Crystals of space group P-6: computed maximum zone-centre phonon frequency without LO shift, elastic constant C44 and Young's modulus

Each row is one of 7 crystals of space group P-6. The columns hold the maximum zone-centre phonon frequency without LO shift, elastic constant C44 and Young's modulus. We calculated them in SevenNet with SevenNet-0.

```
crystal      max. phonon at Γ, no LO shift (cm⁻¹)  C44 (GPa)  Young's modulus (GPa)
Ta5NbC6                                    745.68      95.35                  225.7
ZrTaVN3                                    578.90      48.12                  161.2
HfTaVN3                                    574.53      47.00                  153.2
TiTaVN3                                    573.73      56.99                  187.6
Ti6GaBSb                                   475.12      54.30                  115.1
Ti3V3Si2Ge                                 411.57      63.45                  140.1
Ti3Pt3Si2Ge                                366.46      24.86                   87.0
```

Crystals with a higher maximum zone-centre phonon frequency without LO shift tend to have a higher Young's modulus as well. The tendency does not always hold. For ZrTaVN3 the maximum zone-centre phonon frequency without LO shift is 578.90 cm⁻¹, for TiTaVN3 it is 573.73 cm⁻¹. The Young's modulus of ZrTaVN3 is 161.2 GPa, which is lower than the 187.6 GPa of TiTaVN3. In the series TiTaVN3 187.6 GPa, ZrTaVN3 161.2 GPa, HfTaVN3 153.2 GPa, one element moves down its group. The Young's modulus goes down every time.